The following table summarises the volume per atom, maximum zone-centre phonon frequency without LO shift, density and minimum optical phonon frequency of 12 crystals of space group P-6m2, each calculated with PET-OMAD-S as implemented in UPET 0.3.1.

| crystal | volume per atom (Å³) | max. phonon at Γ, no LO shift (cm⁻¹) | density (g/cm³) | min. optical phonon at Γ (cm⁻¹) |
|---|---|---|---|---|
| BaAgAs | 27.08 | 169.58 | 6.54 | 71.47 |
| BaSrZr2S6 | 23.90 | 371.44 | 4.17 | -98.82 |
| Zr4AlCd | 20.66 | 282.13 | 6.76 | 63.64 |
| Y2AuP3 | 20.64 | 276.62 | 6.27 | -31.88 |
| Zn2PI | 20.50 | 235.29 | 5.85 | 14.63 |
| Al4SbPS3 | 20.38 | 415.79 | 3.23 | 24.86 |
| LuTaS2 | 20.28 | 394.92 | 8.60 | -49.62 |
| PtIr3 | 14.32 | 204.47 | 22.38 | 53.96 |
| CuIr3 | 13.56 | 236.58 | 19.61 | 84.58 |
| Ta2NbN3 | 10.65 | 604.03 | 12.91 | 116.47 |
| TiTaN2 | 10.08 | 613.43 | 10.58 | 188.84 |
| VWN2 | 9.28 | 595.07 | 11.76 | 209.81 |

Of all entries, BaAgAs shows the largest volume per atom, at 27.08 Å³, while VWN2 shows the smallest volume per atom, at 9.28 Å³. Looking down the table, one sees that the density mostly runs opposite to the volume per atom: crystals with a larger volume per atom usually have a lower density. A comparison of BaAgAs with Al4SbPS3 runs against this tendency: BaAgAs has a larger volume per atom (27.08 Å³ against 20.38 Å³), and yet its density, 6.54 g/cm³, is higher than the 3.23 g/cm³ of Al4SbPS3. Its larger volume per atom would make BaAgAs less dense, but its mean atomic mass of 106.71 u, against 39.65 u for Al4SbPS3, more than makes up for this. Density is mean atomic mass divided by volume per atom, which explains the result completely. As is common practice, imaginary frequencies are listed here as negative numbers. Wherever such a value appears, the structure should be regarded as unstable in this form.